My calculations with SevenNet-0 in SevenNet gave the density and shear modulus of the 12 crystals that contain oxygen shown in the table. The mean atomic mass follows from the formula of each crystal and was not obtained from the calculations.

| crystal | structure | mean atomic mass (u) | density (g/cm³) | shear modulus (GPa) |
|---|---|---|---|---|
| Mg4OF6 | P4_2/nmc | 20.7 | 3.20 | 35 |
| YAlO3 | P3m1 | 32.8 | 4.24 | 34 |
| TiRu2GeO8 | Immm | 37.6 | 5.86 | 68 |
| Mg2Zn3CdO6 | P31m | 37.8 | 4.82 | 38 |
| NbGaO4 | P2/c | 37.8 | 5.68 | 64 |
| Fe2Sb2O7 | C2/m | 42.5 | 4.83 | 23 |
| LiHfFeO4 | I-4m2 | 43.6 | 6.19 | 56 |
| Li4Ag4SO3 | Imm2 | 44.9 | 4.62 | 10 |
| Hf2GeSnO8 | Pmmm | 56.4 | 7.83 | 90 |
| La2TaSbO8 | Cm | 59.0 | 6.98 | 60 |
| HfWO4 | Pc | 71.1 | 10.02 | 40 |
| Cs2AgAuO2 | C2/m | 100.4 | 5.24 | 5 |

Of all the crystals in the table, Hf2GeSnO8 has the highest shear modulus (90 GPa) and Cs2AgAuO2 the lowest (5 GPa). There is a rough trend in the table. The crystals with a higher shear modulus usually also have a higher density. I noticed at least one case that does not fit. With 35 GPa, the shear modulus of Mg4OF6 is higher than the 5 GPa of Cs2AgAuO2, but the density of Mg4OF6 is lower, at 3.20 g/cm³ against 5.24 g/cm³.